**Crystals of space group P4/nmm that contain oxygen compared by maximum atomic spin moment, volume per atom and formation energy**

The maximum atomic spin moment, volume per atom and formation energy shown here were calculated for 14 crystals of space group P4/nmm that contain oxygen with VASP 6.6.1 at the PBE+U level.

```
crystal    max. spin moment of an atom (μB)  volume per atom (Å³)  formation energy (eV/atom)
Ni3GeO5                                 1.8                 11.19                      -1.461
MnZn2SiO5                               4.6                 11.37                      -2.226
CdNi2GeO5                               1.8                 12.10                      -1.456
Ca2CrO3F                                2.8                 12.92                      -3.113
NaLaCrO4                                2.1                 13.09                      -2.682
BaLuMn2O5                               4.4                 13.26                      -2.825
NaLaVO4                                 1.0                 13.31                      -2.937
LaCrAgO4                                2.6                 13.84                      -2.245
VAg2GeO5                                1.1                 13.89                      -1.597
RbYCrO4                                 2.1                 14.09                      -2.667
NaCo2BiO4                               2.6                 14.97                      -1.419
Co2AgBiO4                               2.6                 15.76                      -1.091
CsLaCrO4                                2.1                 16.25                      -2.639
NaMn2BiO4                               4.5                 16.38                      -1.729
```

No consistent trend connects the volumes per atom to the formation energies in this set. The 3 crystals that contain bismuth have a mean formation energy of -1.413 eV/atom, the others one of -2.350 eV/atom.